The table below lists the density of states near the Fermi level and substitution energy of 11 antimony-doped crystals, all calculated with PBE+D3(BJ) in VASP 6.6.1.

```
crystal      crystal structure                                                             defect  DOS within 0.4 eV of the Fermi level (states/eV per atom)  substitution energy (eV)
HfTeSe                    P3m1                                         Sb-doped, cell of 27 atoms                                                      0.269                      2.12
HfTi4Se10                P-3m1                                         Sb-doped, cell of 45 atoms                                                      0.317                      3.31
HfTeS                     P3m1                                         Sb-doped, cell of 27 atoms                                                      0.262                      1.23
ZrSnSe4                   P2/m  Sb-doped, −3% biaxial strain in the (100) plane, cell of 24 atoms                                                      0.227                      0.37
Ti4Te3Se3S2               P3m1                                         Sb-doped, cell of 36 atoms                                                      0.674                      0.83
TaSe2                   P6_3mc                                         Sb-doped, cell of 36 atoms                                                      0.663                      1.87
HfNbS4                    P2/m                                         Sb-doped, cell of 24 atoms                                                      0.273                      2.48
Hf2TeSe2S                 P3m1                                         Sb-doped, cell of 24 atoms                                                      0.482                      1.24
TiSnTe2S2                 P3m1                                         Sb-doped, cell of 24 atoms                                                      0.515                      0.38
Bi8TeSe3                  P3m1                                         Sb-doped, cell of 48 atoms                                                      0.437                     -0.04
TaMoS4                   P-6m2                                         Sb-doped, cell of 24 atoms                                                      0.305                      4.54
```

In this set of crystals, knowing the substitution energy tells us little about the density of states near the Fermi level.